# Table of minimum direct gap, density, effective hole mass and mean nearest-neighbour distance for crystals that contain germanium

The table lists the minimum direct gap, density, effective hole mass and mean nearest-neighbour distance of 12 crystals that contain germanium. All values were calculated with r2SCAN+rVV10 in VASP 6.6.1.

| crystal | minimum direct gap (eV) | density (g/cm³) | hole mass (mₑ) | mean nearest-neighbour distance (Å) |
|---|---|---|---|---|
| Y2Ge2Te5 (P-3m1) | 1.0 | 5.72 | 0.59 | 2.98 |
| Ge2Bi2Se5 (P-3m1) | 0.6 | 6.82 | 0.24 | 2.83 |
| GeSnSe2 (Pm) | 1.0 | 5.68 | 0.33 | 2.63 |
| CdGeO2 (P4mm) | 1.4 | 6.56 | 0.95 | 2.07 |
| GeSb2Te2Se2 (R3m) | 0.7 | 6.07 | 0.38 | 2.85 |
| InGeBi3Se7 (P3m1) | 0.8 | 6.97 | 0.48 | 2.82 |
| GeBiSbTe4 (Pm) | 0.4 | 6.76 | 0.57 | 2.96 |
| Mg2ZnGe3O6 (Pm) | 2.0 | 4.58 | 1.30 | 1.91 |
| SiGe (zinc blende) | 2.2 | 3.95 | 0.16 | 2.40 |
| GeBi2Sb2Te7 (P3m1) | 0.6 | 6.89 | 0.14 | 3.03 |
| Ge4SnTe4Se (R3m) | 0.7 | 6.06 | 0.17 | 2.82 |
| ScGeBiTe4 (R3m) | 0.9 | 6.47 | 0.33 | 2.95 |

The smallest minimum direct gap belongs to GeBiSbTe4 (0.4 eV). The largest belongs to SiGe (2.2 eV). In most cases, a larger minimum direct gap comes with a lower density.

An exception is CdGeO2. Its minimum direct gap of 1.4 eV is larger than the 0.7 eV of Ge4SnTe4Se. Its density of 6.56 g/cm³ is higher than the 6.06 g/cm³ of Ge4SnTe4Se. This is not the only exception. For InGeBi3Se7 and GeBiSbTe4, the minimum direct gap is 0.8 eV and 0.4 eV, so InGeBi3Se7 has the larger minimum direct gap. The density is 6.97 g/cm³ for InGeBi3Se7 and 6.76 g/cm³ for GeBiSbTe4, so the density of InGeBi3Se7 is higher. A mean minimum direct gap of 0.7 eV holds for the 5 crystals that contain bismuth. The other crystals have a mean minimum direct gap of 1.3 eV.